# Exercise: comparing band gaps across crystals of space group Cm

Using SCAN as implemented in VASP, the band gaps were calculated for 11 crystals of space group Cm. The results are shown below. The structures were not relaxed with the same method: that step was done earlier with PBEsol. The mean atomic mass in the table is simply derived from the formula of each crystal.

| crystal | mean atomic mass (u) | band gap (eV) |
|---|---|---|
| Y2VInO7 | 41.42 | 3.441 |
| HfTi3O8 | 37.51 | 3.337 |
| Y2VAlO7 | 33.43 | 3.178 |
| AlBiO3 | 56.79 | 2.077 |
| CaGaTlN2 | 68.44 | 0.892 |
| SiGe | 50.36 | 0.731 |
| VW2Si3Ge3 | 80.09 | 0.000 |
| Al2Ga3InSb6 | 92.38 | 0.000 |
| Al3AgSn | 61.51 | 0.000 |
| In6PN5 | 65.83 | 0.000 |
| Li4Sb3Br3 | 63.28 | 0.000 |

If we order the crystals by mean atomic mass, the band gap mostly falls along the list. Check CaGaTlN2 and Al3AgSn for yourself. CaGaTlN2 has the higher mean atomic mass (68.44 u, against 61.51 u for Al3AgSn), yet its band gap (0.892 eV) is larger than that of Al3AgSn (0.000 eV). Splitting the table helps: the 4 crystals that contain oxygen average 3.008 eV in band gap, while the others average 0.232 eV.